# Computed minimum direct gap, electron affinity and ionisation energy of selected films with (001) faces that contain oxygen

This table contains calculated values of minimum direct gap, electron affinity and ionisation energy for 17 films with (001) faces that contain oxygen. All calculations were done in GPAW 26.7.0 using PBEsol. The crystal structures had been relaxed with PBE before these calculations.

```json
[
  {"crystal": "Ba2SnO4(001)", "crystal structure": "I4/mmm", "film": "6.7 Å", "minimum direct gap (eV)": 2.321, "electron affinity (eV)": 1.41, "ionisation energy (eV)": 3.64},
  {"crystal": "Ba2TiO4(001)", "crystal structure": "I4/mmm", "film": "13.5 Å", "minimum direct gap (eV)": 1.937, "electron affinity (eV)": 1.47, "ionisation energy (eV)": 3.29},
  {"crystal": "MgSiO3(001)", "crystal structure": "C2/c", "film": "9.9 Å", "minimum direct gap (eV)": 2.948, "electron affinity (eV)": 3.36, "ionisation energy (eV)": 6.19},
  {"crystal": "HfTiO4(001)", "crystal structure": "P2/c", "film": "5.1 Å", "minimum direct gap (eV)": 2.689, "electron affinity (eV)": 3.44, "ionisation energy (eV)": 6.13},
  {"crystal": "ZrTiO4(001)", "crystal structure": "–", "film": "8 Å, O at the surface", "minimum direct gap (eV)": 2.450, "electron affinity (eV)": 3.81, "ionisation energy (eV)": 6.26},
  {"crystal": "SrCuO2(001)", "crystal structure": "Cmcm", "film": "4.0 Å", "minimum direct gap (eV)": 0.482, "electron affinity (eV)": 3.92, "ionisation energy (eV)": 4.29},
  {"crystal": "MgTi2O5(001)", "crystal structure": "Cmcm", "film": "10.1 Å", "minimum direct gap (eV)": 2.601, "electron affinity (eV)": 3.95, "ionisation energy (eV)": 6.18},
  {"crystal": "ZrGeO4(001)", "crystal structure": "–", "film": "11 Å, O at the surface", "minimum direct gap (eV)": 3.485, "electron affinity (eV)": 4.13, "ionisation energy (eV)": 7.58},
  {"crystal": "SiO2(001)", "crystal structure": "P4_12_12", "film": "12.4 Å", "minimum direct gap (eV)": 3.754, "electron affinity (eV)": 4.41, "ionisation energy (eV)": 8.13},
  {"crystal": "TiO2(001)", "crystal structure": "I4_1/amd", "film": "4.9 Å", "minimum direct gap (eV)": 2.121, "electron affinity (eV)": 4.43, "ionisation energy (eV)": 6.23},
  {"crystal": "ZrGeSeO3(001)", "crystal structure": "–", "film": "11 Å, Se at the surface", "minimum direct gap (eV)": 0.656, "electron affinity (eV)": 4.58, "ionisation energy (eV)": 4.78},
  {"crystal": "ZnWO4(001)", "crystal structure": "P2/c", "film": "10.0 Å", "minimum direct gap (eV)": 3.240, "electron affinity (eV)": 4.75, "ionisation energy (eV)": 7.80},
  {"crystal": "TiGe2O6(001)", "crystal structure": "C2", "film": "5.9 Å", "minimum direct gap (eV)": 2.837, "electron affinity (eV)": 5.03, "ionisation energy (eV)": 7.81},
  {"crystal": "Zr3Ti3Se4O8(001)", "crystal structure": "–", "film": "8 Å, Se at the surface", "minimum direct gap (eV)": 0.990, "electron affinity (eV)": 5.21, "ionisation energy (eV)": 6.20},
  {"crystal": "SnSiO4(001)", "crystal structure": "P2_1", "film": "9.4 Å", "minimum direct gap (eV)": 2.520, "electron affinity (eV)": 5.71, "ionisation energy (eV)": 8.20},
  {"crystal": "GeO2(001)", "crystal structure": "P4_12_12", "film": "9.1 Å", "minimum direct gap (eV)": 2.067, "electron affinity (eV)": 6.07, "ionisation energy (eV)": 8.13},
  {"crystal": "Si2Ge3O10(001)", "crystal structure": "–", "film": "7 Å, Si at the surface", "minimum direct gap (eV)": 0.403, "electron affinity (eV)": 7.07, "ionisation energy (eV)": 7.43}
]
```

The ionisation energy and the electron affinity tend to increase together: crystals with a higher ionisation energy mostly have a larger electron affinity. One exception is ZrTiO4(001). Its ionisation energy is higher than that of ZrGeSeO3(001) (6.26 eV against 4.78 eV), but its electron affinity, 3.81 eV, is smaller than that of ZrGeSeO3(001), 4.58 eV.